For 19 crystals that contain oxygen, the band gap and volume per atom were computed with rev-vdW-DF2, using CP2K. The results are given in the table.

```
crystal    structure  band gap (eV)  volume per atom (Å³)
HfO2            Pbcn           4.80                12.082
In2O3           R-3c           0.82                13.249
Lu2O3           R-3c           3.85                13.549
SiO2          P3_121           6.23                12.356
RbNb2O5         Cmmm           0.00                12.871
ZrO2        P4_2/nmc           4.00                11.441
HfTi2NbO8       Pmmm           0.00                11.394
GaAuO2      P6_3/mmc           0.00                12.426
W2SiGeO8        Pmmm           0.00                10.164
GeO           P4/nmm           1.18                14.732
HfO2       CdI2 type           4.49                13.512
LiO8            C2/m           0.00                10.351
GeSn3O8           P2           0.76                11.729
WMoO4             Cm           0.75                11.327
SiO2          P3_221           6.23                12.361
PtSO             R3m           1.09                17.079
OsO4            C2/c           3.30                15.951
ZrHfO4        I4_1/a           4.25                11.119
MgO           P4/mmm           1.81                16.131
```

In this table there is no clear relation between the band gap and the volume per atom. If we separate out the 3 crystals that contain silicon, their mean band gap comes to 4.15 eV, against 1.94 eV for the rest.